The table below lists the Fermi velocity and density of states near the Fermi level of 12 crystals that contain nitrogen, calculated at the WC level with FLEUR. All structures were first relaxed at the PBEsol level. The mean atomic mass column comes from the formula alone and involves no calculation.

| crystal | structure | mean Fermi velocity (×10⁵ m/s) | DOS within 0.2 eV of the Fermi level (states/eV per atom) | mean atomic mass (u) |
|---|---|---|---|---|
| ZrN | rock salt | 10.411 | 0.32 | 52.6 |
| HfTiCN | P3m1 | 4.093 | 0.39 | 63.1 |
| HfNbN2 | P4/mmm | 8.322 | 0.43 | 74.9 |
| VWN2 | Pmm2 | 3.962 | 0.46 | 65.7 |
| TaVN2 | P4/mmm | 4.918 | 0.72 | 65.0 |
| ZrNbN2 | P-6m2 | 4.332 | 0.38 | 53.0 |
| Fe2N | P-3m1 | 2.552 | 1.07 | 41.9 |
| ZrTaCN | P4/mmm | 8.859 | 0.32 | 74.5 |
| MoN | NiAs type | 7.060 | 0.46 | 55.0 |
| VN | rock salt | 4.416 | 0.81 | 32.5 |
| HfN | wurtzite | 4.265 | 0.67 | 96.2 |
| ZrHfN2 | R-3m | 8.680 | 0.32 | 74.4 |

The Fermi velocity ranges from 2.552 ×10⁵ m/s for Fe2N to 10.411 ×10⁵ m/s for ZrN. There is a general tendency for the density of states near the Fermi level to be lower where the Fermi velocity is higher.

Compare TaVN2 with HfTiCN: Fermi velocity 4.918 ×10⁵ m/s against 4.093 ×10⁵ m/s, density of states near the Fermi level 0.72 states/eV per atom against 0.39 states/eV per atom. Here the higher Fermi velocity comes with a higher density of states near the Fermi level, contrary to the tendency. For the 4 entries that contain zirconium, the mean Fermi velocity is 8.070 ×10⁵ m/s. The remaining entries have a mean of 4.949 ×10⁵ m/s.